The table lists the density and band gap of 17 crystals of space group Imm2, calculated with PBEsol+D3(BJ) in SIESTA. No calculation is needed for the mean atomic mass: the formula gives it.

\begin{tabular}{lrrr}
\hline
crystal & mean atomic mass (u) & density (g/cm³) & band gap (eV) \\
\hline
Ga2InSb3 & 103 & 5.717 & 0.000 \\
GaIn4SbAs4 & 95 & 5.657 & 0.000 \\
AlIn2SbAs2 & 88 & 5.215 & 0.157 \\
Ga2InAs3 & 80 & 5.475 & 0.193 \\
In3AsPN & 77 & 5.762 & 0.000 \\
Ga7Sb4P3 & 76 & 5.191 & 0.190 \\
Ga2InP3 & 58 & 4.456 & 1.434 \\
Zn3SeS2 & 57 & 4.657 & 1.983 \\
Al7Sb4P3 & 55 & 3.679 & 0.634 \\
Ga3AsPN & 55 & 5.217 & 0.000 \\
Ga2InN3 & 49 & 6.516 & 0.794 \\
Al3As2P & 44 & 3.321 & 1.319 \\
Al2InP3 & 44 & 3.346 & 1.377 \\
Al2GaP3 & 36 & 2.981 & 1.410 \\
BaSi6N8 & 28 & 3.906 & 3.081 \\
Al2BP3 & 26 & 2.570 & 0.665 \\
P3N5 & 20 & 3.731 & 2.481 \\
\hline
\end{tabular}

The 5 crystals that contain antimony have a mean band gap of 0.196 eV, the others one of 1.228 eV. In most pairs of crystals, the one with the higher mean atomic mass has the smaller band gap. Zn3SeS2 goes against this: its mean atomic mass is higher than that of Al2BP3 (57 u against 26 u), yet its band gap is larger (1.983 eV against 0.665 eV). Such calculations cannot tell whether each of these crystals can be made. Some exist only on paper.